The calculations cover 13 crystals that contain silicon. They were run with PET-OMAD-S+D3(BJ) in UPET. The table collects the resulting minimum optical phonon frequency, formation energy, maximum zone-centre phonon frequency without LO shift and mean nearest-neighbour distance.

| crystal | min. optical phonon at Γ (cm⁻¹) | formation energy (eV/atom) | max. phonon at Γ, no LO shift (cm⁻¹) | mean nearest-neighbour distance (Å) |
|---|---|---|---|---|
| MgSiN2 (R3m) | 178.0 | −1.0462 | 1044.35 | 1.7784 |
| Si3N4 (P6_3/m) | 169.9 | −1.3343 | 1042.94 | 1.7302 |
| ZrSi5N8 (Pm) | −32.4 | −1.2390 | 1096.52 | 1.7452 |
| AlCuSi2N4 (I-4) | 153.2 | −1.1145 | 884.60 | 1.7961 |
| Si7PbC8 (Pm) | 79.5 | 0.0153 | 938.58 | 1.8892 |
| ZrSi4C5 (R3m) | −75.0 | −0.1345 | 893.44 | 1.9042 |
| SiGe5N8 (R-3m) | 153.8 | −0.4423 | 869.14 | 1.8936 |
| Si3Ge3N8 (R-3m) | 223.3 | −0.8180 | 922.90 | 1.8716 |
| TiSi3C4 (R3m) | 104.3 | −0.1803 | 874.77 | 1.8896 |
| SiC (P6_3mc) | 186.1 | −0.3125 | 916.40 | 1.8745 |
| Hf3Si3N8 (Imm2) | 86.5 | −1.3129 | 992.78 | 1.8624 |
| ZnSiN2 (R-3m) | 105.3 | −0.6412 | 750.44 | 1.9715 |
| Si2GeN4 (P2_1/m) | 132.5 | −0.9726 | 1015.14 | 1.7427 |

The range of the formation energy runs from −1.3343 eV/atom for Si3N4 to 0.0153 eV/atom for Si7PbC8. A larger mean nearest-neighbour distance usually means a higher formation energy in this table. The link is a tendency, not an exact one. One exception is Hf3Si3N8 against Si2GeN4. Hf3Si3N8 has the larger mean nearest-neighbour distance (1.8624 Å against 1.7427 Å). Yet its formation energy is lower: −1.3129 eV/atom against −0.9726 eV/atom.

Read the negative entries in this table as imaginary phonon frequencies. Such frequencies indicate that the crystal is not stable in the given structure.